The band gaps of 16 crystals of three elements were calculated with TPSS, using VASP, and are given in the table. Relaxation of the structures was done earlier, with PBEsol. The mean atomic mass column comes from the formula, not from the calculations.

| crystal | structure | mean atomic mass (u) | band gap (eV) |
|---|---|---|---|
| MgSiO3 | R-3 | 20 | 6.139 |
| Sc2AlN3 | C2/m | 26 | 0.428 |
| GaPO4 | C222_1 | 27 | 4.925 |
| ZrTiO4 | Pmma | 34 | 2.151 |
| Sc5In2N7 | C2/m | 39 | 0.911 |
| Zn3CdS4 | P-43m | 55 | 2.026 |
| Ti2InC | P6_3/mmc | 56 | 0.000 |
| Hf2NbO6 | P-3m1 | 61 | 0.000 |
| BaSrO2 | R-3m | 64 | 2.655 |
| LaLuO3 | Pnma | 72 | 4.488 |
| TaNbN2 | P-6m2 | 75 | 0.000 |
| ZrNiSn | half-Heusler | 90 | 0.451 |
| Al4Pt2W3 | C222 | 117 | 0.000 |
| GeSb2Te4 | I-4m2 | 118 | 0.000 |
| Lu3InN | Pm-3m | 131 | 0.000 |
| DyPtBi | half-Heusler | 189 | 0.000 |

- Mean band gap: 3.393 eV for the 6 crystals that contain oxygen, 0.382 eV for the others.
- Crystals with a larger band gap mostly have a lower mean atomic mass, with some exceptions.
- One exception: the band gap of LaLuO3 is larger than that of Sc2AlN3, 4.488 eV against 0.428 eV, yet its mean atomic mass, 72 u, is higher than 26 u.
- A further exception is ZrNiSn versus Ti2InC. Despite the larger band gap of ZrNiSn, 0.451 eV against 0.000 eV, its mean atomic mass is higher, 90 u against 56 u.